## Crystals of space group P3m1 that contain sulfur and their lattice parameter a, density and density of states near the Fermi level

Here are 10 crystals of space group P3m1 that contain sulfur. The columns show lattice parameter a, density and density of states near the Fermi level. These are calculated values. The method is optB88-vdW, and the program is SIESTA. The mean atomic mass is known from the formula alone. The calculations do not produce it.

```
crystal	a (Å)	density (g/cm³)	DOS within 0.2 eV of the Fermi level (states/eV per atom)	mean atomic mass (u)
Pt2Te2SeS	3.907	9.2	0.306	126
TaMoTe2S2	3.477	7.1	0.594	99
HfMoTe2S2	3.561	6.7	0.354	99
Hf2TeS3	3.719	6.5	0.178	97
TaCrSe2S2	3.307	6.4	0.552	76
NbCrSe2S2	3.308	5.1	0.599	61
VCrSe2S2	3.225	4.8	0.262	54
Zr2TeS3	3.750	4.5	0.192	68
NaNiCuS2	3.795	4.1	0.871	42
NaCoCuS2	3.821	4.1	0.760	42
```

Among these crystals, Pt2Te2SeS has the largest lattice parameter a. VCrSe2S2 has the smallest one. There is no clear trend between the lattice parameter a and the density of states near the Fermi level. High and low values are mixed. One element moves down its group in VCrSe2S2 3.225 Å, NbCrSe2S2 3.308 Å, TaCrSe2S2 3.307 Å. The lattice parameter a rises at some steps and falls at others.